Fermi velocity and density of states near the Fermi level of crystals of two elements

Calculation setup: r2SCAN, code VASP. The table gives Fermi velocity and density of states near the Fermi level for 9 crystals of two elements. The mean atomic mass is not a calculated result. It follows directly from the formula.

| crystal | structure | mean Fermi velocity (×10⁵ m/s) | DOS within 0.2 eV of the Fermi level (states/eV per atom) | mean atomic mass (u) |
|---|---|---|---|---|
| KO2 | I4/mmm | 1.24 | 1.646 | 23.7 |
| ScC | rock salt | 5.99 | 0.672 | 28.5 |
| FeSi2 | fluorite | 4.33 | 0.838 | 37.3 |
| CoAs | wurtzite | 3.04 | 0.712 | 66.9 |
| Ti2Pd | I4/mmm | 4.51 | 0.588 | 67.4 |
| PdGe | zinc blende | 9.50 | 0.451 | 89.5 |
| LuS | zinc blende | 6.41 | 0.445 | 103.5 |
| YCd3 | Fm-3m | 9.02 | 0.302 | 106.5 |
| MnW3 | R-3m | 4.18 | 0.751 | 151.6 |

Fermi velocity and density of states near the Fermi level run against each other here: a higher Fermi velocity mostly comes with a lower density of states near the Fermi level. FeSi2 goes against this: its Fermi velocity is higher than that of CoAs (4.33 ×10⁵ m/s against 3.04 ×10⁵ m/s), yet its density of states near the Fermi level is higher (0.838 states/eV per atom against 0.712 states/eV per atom). The Fermi velocity of PdGe is the highest in the set (9.50 ×10⁵ m/s), and that of KO2 is the lowest (1.24 ×10⁵ m/s).